### Outward shift of the neighbours, defect formation energy and density of states near the Fermi level for point defects in crystals that contain silicon

The table gives outward shift of the neighbours, defect formation energy and density of states near the Fermi level for 14 point defects in crystals that contain silicon, calculated with PBE in the unnamed plane-wave code.

| crystal | crystal structure | defect | mean outward shift of neighbours (Å) | defect formation energy (eV) | DOS within 0.4 eV of the Fermi level (states/eV per atom) |
|---|---|---|---|---|---|
| V5Si3 | P6_3/mcm | Si vacancy, cell of 31 atoms | -0.1 | 2.112 | 0.9 |
| TiReSi | P-62m | Si vacancy (6-fold site), cell of 26 atoms | -0.1 | 4.246 | 0.6 |
| VSi2 | P6_422 | Si vacancy, cell of 26 atoms | 0.0 | 2.261 | 0.5 |
| Y2AlSi2 | Immm | Al-on-Y antisite, cell of 35 atoms | 0.0 | 2.821 | 0.4 |
| Ni2SiGe | P2_1/m | Ni vacancy (site 1 of 2), cell of 31 atoms | 0.0 | 1.609 | 0.3 |
| TaSiC2 | P6_3mc | Si-on-Ta antisite, cell of 32 atoms | -0.2 | -0.027 | 0.3 |
| NiSi | Pnma | Ni vacancy, cell of 31 atoms | 0.0 | 1.967 | 0.3 |
| Co3NiSi8 | I4/mmm | Co vacancy (site 1 of 2), cell of 23 atoms | -0.1 | 2.635 | 0.3 |
| Co4NiSi10 | C2/m | Ni-on-Co antisite (site 2 of 2), cell of 30 atoms | 0.0 | 0.107 | 0.3 |
| ZrSi2 | Cmcm | Zr vacancy, cell of 29 atoms | -0.1 | 1.693 | 0.2 |
| Si3Sn | C2 | Sn vacancy, cell of 31 atoms | -0.8 | 2.275 | 0.2 |
| W2Si3Ge | Amm2 | W vacancy (next to 2 Ge and 8 Si), cell of 35 atoms | -0.1 | 2.530 | 0.2 |
| W3MoSi8 | Cmmm | W vacancy (site 2 of 2), cell of 35 atoms | 0.0 | 3.050 | 0.1 |
| Si6GeSnC6 | R3m | C-on-Si antisite (site 2 of 6), cell of 42 atoms | -0.2 | 2.345 | 0.1 |

The defect formation energy ranges from -0.027 eV for the Si-on-Ta antisite in TaSiC2 to 4.246 eV for the Si vacancy in TiReSi. The density of states near the Fermi level and the defect formation energy show no obvious connection here. All defects are taken as neutral, with energies referred to the pure elements as the source and sink of atoms.